We calculated the electronic permittivities of 7 crystals that contain vanadium. The method was PBEsol, and the program was VASP 6.6.1. The results fill the table below. One column needs no calculation. The mean atomic mass comes straight from the formula.

```
crystal  structure  mean atomic mass (u)  electronic relative permittivity
Na3VO4       I-42m                  23.0                               2.7
VAlO4       I4_1/a                  23.7                               5.7
YV2AlO8        I-4                  28.8                               5.7
Y2VPO8       I-4m2                  32.3                               3.8
V2Cd2O7       C2/m                  39.9                               4.8
VInC2       P6_3mc                  47.4                              17.2
BiVO4       P4/nbm                  54.0                               8.0
```

At the top for electronic permittivity stands VInC2, with 17.2. At the bottom stands Na3VO4, with 2.7. Crystals with a higher electronic permittivity mostly have a higher mean atomic mass as well. The rule is not strict, though. VAlO4 and Y2VPO8 go against the trend. The electronic permittivity is 5.7 for VAlO4 and 3.8 for Y2VPO8. But the mean atomic mass is 23.7 u for VAlO4 and 32.3 u for Y2VPO8, so it is lower for VAlO4.